Using GPAW at the PBEsol level, the density of states near the Fermi level and work function were worked out for 7 films with (100) faces, as the table shows. Before these calculations, the crystal structures had been relaxed with PBE.

\begin{tabular}{lrrrr}
\hline
crystal & crystal structure & film & DOS within 0.2 eV of the Fermi level (states/eV per atom) & work function (eV) \\
\hline
WMoSi4(100) & C2/m & 15.7 Å & 0.32 & 4.527 \\
Pd2SiGe(100) & Pmn2\_1 & 7.0 Å & 0.36 & 4.601 \\
Cu6Pt(100) & C2/m & 12.9 Å & 0.37 & 4.713 \\
Ge2Sn3(100) & P4/mbm & 8.0 Å & 0.42 & 4.160 \\
InBi(100) & P4/nmm & 7.5 Å & 0.57 & 4.054 \\
SrNi2Ge2(100) & I4/mmm & 8.4 Å & 0.58 & 3.967 \\
HfW(100) & Cmmm & 11.7 Å & 1.23 & 3.798 \\
\hline
\end{tabular}

The density of states near the Fermi level and the work function tended to move in opposite directions in this table. Not every pair followed this tendency. Cu6Pt(100) had the higher density of states near the Fermi level (0.37 states/eV per atom against 0.32 states/eV per atom for WMoSi4(100)), yet its work function was larger: 4.713 eV against 4.527 eV.